This table collects calculated minimum direct gap and density for 13 crystals of three elements, obtained with optB88-vdW in VASP.

```
crystal          structure  minimum direct gap (eV)  density (g/cm³)
Cs2PtF6              P-3m1                    2.553             5.76
ZnBeTe2             Pmc2_1                    1.839             5.28
Si2Bi2O7             Fd-3m                    3.478             7.90
CaTiO3                 R3c                    2.877             3.93
Ge2Bi2O7             Fd-3m                    2.747             8.24
AlBN2                P-4m2                    3.239             3.34
Hf3TiO8              P-43m                    3.413             9.14
MgCdTe2              I-42d                    1.417             4.67
GaBP2                P-4m2                    0.880             3.71
LuAgF4                R-3m                    2.245             7.02
MgBe2P2              P-3m1                    2.886             2.41
SrTiO3    cubic perovskite                    2.192             5.04
LiPN2                I-42d                    4.752             2.91
```

The table shows no clear relation between the density and the minimum direct gap. The 3 crystals that contain phosphorus have a mean density of 3.01 g/cm³. The others have a mean density of 6.03 g/cm³.